### Calculated mean nearest-neighbour distance and band gap for crystals that contain magnesium

For 16 crystals that contain magnesium, mean nearest-neighbour distance and band gap were computed at the PBEsol level with SIESTA 5.4.2, as listed below.

```json
[
  {"crystal": "MgGa2O4 (R3m)", "mean nearest-neighbour distance (Å)": 1.9482, "band gap (eV)": 2.36},
  {"crystal": "MgZnO2 (Pc)", "mean nearest-neighbour distance (Å)": 1.9719, "band gap (eV)": 1.93},
  {"crystal": "MgZn2Cd3O6 (P31m)", "mean nearest-neighbour distance (Å)": 2.0183, "band gap (eV)": 0.27},
  {"crystal": "MgZnCd2O4 (Amm2)", "mean nearest-neighbour distance (Å)": 2.0375, "band gap (eV)": 0.45},
  {"crystal": "MgRuP2 (R3m)", "mean nearest-neighbour distance (Å)": 2.3143, "band gap (eV)": 0.00},
  {"crystal": "MgS (R3m)", "mean nearest-neighbour distance (Å)": 2.4642, "band gap (eV)": 3.34},
  {"crystal": "MgCd2HgS4 (Cm)", "mean nearest-neighbour distance (Å)": 2.4862, "band gap (eV)": 1.29},
  {"crystal": "Mg4PbSb2P2 (P4/mmm)", "mean nearest-neighbour distance (Å)": 2.6820, "band gap (eV)": 0.00},
  {"crystal": "Mg4Se3S (Pm-3m)", "mean nearest-neighbour distance (Å)": 2.7125, "band gap (eV)": 1.97},
  {"crystal": "Mg3SiTe (Pm-3m)", "mean nearest-neighbour distance (Å)": 2.7149, "band gap (eV)": 0.35},
  {"crystal": "Mg5Ag3 (Amm2)", "mean nearest-neighbour distance (Å)": 2.8270, "band gap (eV)": 0.00},
  {"crystal": "BaMgAl3 (I-4m2)", "mean nearest-neighbour distance (Å)": 2.8773, "band gap (eV)": 0.00},
  {"crystal": "Mg5Al3 (Amm2)", "mean nearest-neighbour distance (Å)": 2.9992, "band gap (eV)": 0.00},
  {"crystal": "LiMg2 (P-62m)", "mean nearest-neighbour distance (Å)": 3.0835, "band gap (eV)": 0.00},
  {"crystal": "Y3Mg2Al (P-3m1)", "mean nearest-neighbour distance (Å)": 3.1712, "band gap (eV)": 0.00},
  {"crystal": "MgSn3 (P6_3/mmc)", "mean nearest-neighbour distance (Å)": 3.2472, "band gap (eV)": 0.00}
]
```

- Of all entries, MgSn3 reaches the largest mean nearest-neighbour distance (3.2472 Å), while MgGa2O4 has the smallest (1.9482 Å).
- Crystals with a larger band gap mostly have a smaller mean nearest-neighbour distance.
- The trend breaks for Mg4Se3S and MgZn2Cd3O6. Although the band gap of Mg4Se3S is larger, at 1.97 eV against 0.27 eV, its mean nearest-neighbour distance of 2.7125 Å is larger than the 2.0183 Å of MgZn2Cd3O6.
- Likewise, Mg3SiTe has a larger band gap than MgRuP2, with 0.35 eV against 0.00 eV, but a larger mean nearest-neighbour distance, with 2.7149 Å against 2.3143 Å.

The band gaps here come from PBEsol, which usually gives values smaller than those measured. Not all of these crystals need be possible to make. Calculations like these cannot tell, and some of the crystals exist only on paper.